I calculated the lattice parameter a and shear modulus of 6 crystals of space group Cm that contain gold with SevenNet-0 in SevenNet 0.13.0, and the table below lists the results.

```
crystal,a (Å),shear modulus (GPa)
Sc2TaNbAgAu,12.912,30.2
Sc2Ta2AgAu,12.863,29.8
TiAu4Pt4,12.277,26.1
Al5Cu3AgAu,12.158,21.0
Au2HgSiTe3S,9.342,3.6
K4AgAuBiSb,8.171,6.2
```

In this set the lattice parameter a is smallest for K4AgAuBiSb (8.171 Å) and largest for Sc2TaNbAgAu (12.912 Å). Where the lattice parameter a is larger, the shear modulus tends to be higher too, with some exceptions. Compare Au2HgSiTe3S with K4AgAuBiSb: the first has the larger lattice parameter a (9.342 Å against 8.171 Å) and still the lower shear modulus (3.6 GPa against 6.2 GPa).